For 9 films that contain cobalt we compute the density of states near the Fermi level and net spin moment per atom with LDA, using SIESTA, and collect the results in the table below. We take the crystal structures from relaxations carried out beforehand with PBEsol.

```
crystal          crystal structure    film  DOS within 0.2 eV of the Fermi level (states/eV per atom)  net moment per atom (μB)
FeCoNi2(110)                  P4mm   6.9 Å                                                      1.260                      1.39
CoRu(11-20)                   R-3m   7.7 Å                                                      1.625                      0.55
CoRh(100)                     C2/m  16.6 Å                                                      1.515                      1.04
CoNiSi2(110)                  Pmm2   6.5 Å                                                      0.601                      0.00
CoRu3Mo3(11-20)                R3m   6.7 Å                                                      1.214                      0.10
TiTaAl3Co(010)                Amm2   5.6 Å                                                      1.003                      0.00
TiCo2Sn(110)               Heusler   8.5 Å                                                      0.919                      0.02
Co3Pd(100)                    Imm2   6.4 Å                                                      1.388                      1.43
AlCoRu(001)                   Cmcm   4.2 Å                                                      1.694                      0.51
```

As a rule, though not without exception, the crystals with the higher density of states near the Fermi level also show the larger net spin moment per atom. Compare AlCoRu(001) with FeCoNi2(110). The density of states near the Fermi level of AlCoRu(001) is higher (1.694 states/eV per atom against 1.260 states/eV per atom), while its net spin moment per atom is smaller (0.51 μB against 1.39 μB).